# Crystals that contain phosphorus: estimated Vickers hardness, longitudinal speed of sound and elastic constant C11

For each of 11 crystals that contain phosphorus, the table gives estimated Vickers hardness, longitudinal speed of sound and elastic constant C11. Values are results of PET-OMAD-S calculations carried out with UPET.

```
crystal    structure  estimated Vickers hardness (GPa)  longitudinal speed of sound (km/s)  C11 (GPa)
In4SbAs2P      P-42m                               3.7                               3.939       74.0
Ga4SbAsP2      I-42m                               5.9                               4.902      102.1
Ga2In3P5       I-4m2                               5.2                               5.038      123.6
AlIn2P3        I-4m2                               5.1                               5.319      124.3
Ga6As5P         P3m1                               5.7                               4.770      124.5
AlGa4P5          I-4                               6.7                               6.042      129.0
Al5InP6         P31m                               5.8                               6.771      133.8
Al8AsP7          R3m                               6.4                               7.348      145.3
AlB2SbP2       I-4m2                               9.9                               7.026      197.5
Al2GaPN2        P3m1                               9.8                               7.653      212.6
B5As2P3          R3m                              18.1                               8.794      323.4
```

The elastic constant C11 and the longitudinal speed of sound broadly rise together: a higher elastic constant C11 usually comes with a higher longitudinal speed of sound. Ga6As5P and Ga2In3P5 do not follow this tendency. Ga6As5P has the higher elastic constant C11 (124.5 GPa against 123.6 GPa), but its longitudinal speed of sound (4.770 km/s) is lower than that of Ga2In3P5 (5.038 km/s). For the 4 crystals in the table that contain indium, the elastic constant C11 averages 113.9 GPa. The remaining crystals average 176.3 GPa. The elastic constant C11 ranges from 74.0 GPa for In4SbAs2P to 323.4 GPa for B5As2P3.